Calculated values of effective hole mass and ionisation energy are given below for 10 single layers that contain sulfur. All calculations used r2SCAN and were run in VASP. All structures were first relaxed at the PBEsol level.

```json
[
  {"crystal": "Sn3Se2S4", "hole mass (mₑ)": 0.4, "ionisation energy (eV)": 6.443},
  {"crystal": "HfSn3Se6S2", "hole mass (mₑ)": 0.5, "ionisation energy (eV)": 6.389},
  {"crystal": "Ti2Se3S", "hole mass (mₑ)": 0.5, "ionisation energy (eV)": 6.352},
  {"crystal": "Zr3Se2S4", "hole mass (mₑ)": 0.2, "ionisation energy (eV)": 6.176},
  {"crystal": "ZrSeS", "hole mass (mₑ)": 0.2, "ionisation energy (eV)": 6.148},
  {"crystal": "Hf3Se2S4", "hole mass (mₑ)": 0.2, "ionisation energy (eV)": 6.102},
  {"crystal": "Zr8TeSe3S12", "hole mass (mₑ)": 0.2, "ionisation energy (eV)": 6.028},
  {"crystal": "Zr3HfSe6S2", "hole mass (mₑ)": 0.2, "ionisation energy (eV)": 5.951},
  {"crystal": "Mo2SeS3", "hole mass (mₑ)": 0.6, "ionisation energy (eV)": 5.910},
  {"crystal": "Bi4Sb2Te3S6", "hole mass (mₑ)": 1.0, "ionisation energy (eV)": 5.671}
]
```

The ionisation energy shows no clear dependence on the effective hole mass in these results. The ionisation energy ranges from 5.671 eV for Bi4Sb2Te3S6 to 6.443 eV for Sn3Se2S4.